The elastic constant C44 and degree of spin polarisation near the Fermi level in this table come from PBEsol calculations in the unnamed plane-wave code and cover 9 crystals of space group Im-3m.

| crystal | C44 (GPa) | degree of spin polarisation (%) |
|---|---|---|
| Mn3AlIr4 | 165.7 | 89 |
| Mn3AlCo4 | 163.7 | 86 |
| Fe4Co3Pt | 142.1 | 71 |
| Fe4Co3Ni | 143.6 | 71 |
| Fe4Co3Pd | 133.3 | 70 |
| Mn3AlNi4 | 123.1 | 44 |
| Mn3AlPt4 | 107.1 | 34 |
| MnFe4Co3 | 140.1 | 19 |
| MnNi4Ge3 | 73.2 | 6 |

Sorting by degree of spin polarisation near the Fermi level puts the crystals roughly, but not exactly, in order of rising elastic constant C44. One exception is Mn3AlNi4: its degree of spin polarisation near the Fermi level is higher than that of MnFe4Co3 (44 % against 19 %), yet its elastic constant C44 is lower (123.1 GPa against 140.1 GPa).